Mean nearest-neighbour distance, density and density of states near the Fermi level for crystals that contain mercury

The table lists mean nearest-neighbour distance, density and density of states near the Fermi level for 10 crystals that contain mercury, calculated with PBEsol in GPAW. The mean atomic mass is not a calculated result. It follows from the formula.

```
crystal,structure,mean nearest-neighbour distance (Å),mean atomic mass (u),density (g/cm³),DOS within 0.2 eV of the Fermi level (states/eV per atom)
CdHg3TeS3,Pmm2,2.718,117,8.82,0.380
TaHgO3,cubic perovskite,2.166,86,11.13,0.304
Ag2HgSi,F-43m,2.854,111,10.31,0.471
Hg3PbTe4,Pm-3m,3.059,165,9.57,0.498
Ag2HgBi,F-43m,3.039,156,12.02,0.597
NaHgH3,cubic perovskite,2.136,45,6.13,0.114
MnHgSeS,P3m1,2.449,92,6.08,0.076
CdHgTeS,P4/mmm,2.858,118,8.27,0.292
BeHgF3,cubic perovskite,2.034,53,8.34,0.332
SrHgN,P4_2/mmc,2.347,101,7.84,0.326
```

The mean nearest-neighbour distance is largest for Hg3PbTe4, at 3.059 Å, and smallest for BeHgF3, at 2.034 Å. By and large, the crystals with the larger mean nearest-neighbour distance are also those with the higher mean atomic mass. Ag2HgSi and CdHg3TeS3 break the pattern. The mean nearest-neighbour distance of Ag2HgSi is larger (2.854 Å against 2.718 Å), but its mean atomic mass is lower (111 u against 117 u).